Set: 11 crystals of the CsCl type. Quantities: Fermi velocity and density of states near the Fermi level. Source: G0W0@PBEsol calculations in VASP 6.6.1. Before these calculations, the geometries were relaxed with r2SCAN. The column of mean atomic mass needs no calculation. The formula fixes it.

```
crystal	mean Fermi velocity (×10⁵ m/s)	DOS within 0.2 eV of the Fermi level (states/eV per atom)	mean atomic mass (u)
AlPd	10.5	0.3	66.7
AlPt	10.0	0.3	111.0
GaPd	8.8	0.4	88.1
GaPt	8.3	0.4	132.4
AlRu	5.8	0.8	64.0
GaRu	5.2	0.9	85.4
CuPd	2.8	1.1	85.0
AgPt	3.2	1.2	151.5
CuPt	3.0	1.3	129.3
AgRu	3.6	1.4	104.5
PtRu	3.7	1.5	148.1
```

- A higher Fermi velocity usually goes with a lower density of states near the Fermi level in this table.
- Not all pairs follow the trend. PtRu has a higher Fermi velocity than CuPd (3.7 ×10⁵ m/s vs. 2.8 ×10⁵ m/s). Its density of states near the Fermi level is higher, though: 1.5 states/eV per atom vs. 1.1 states/eV per atom.
- Top of the range in Fermi velocity: AlPd, 10.5 ×10⁵ m/s. Bottom: CuPd, 2.8 ×10⁵ m/s.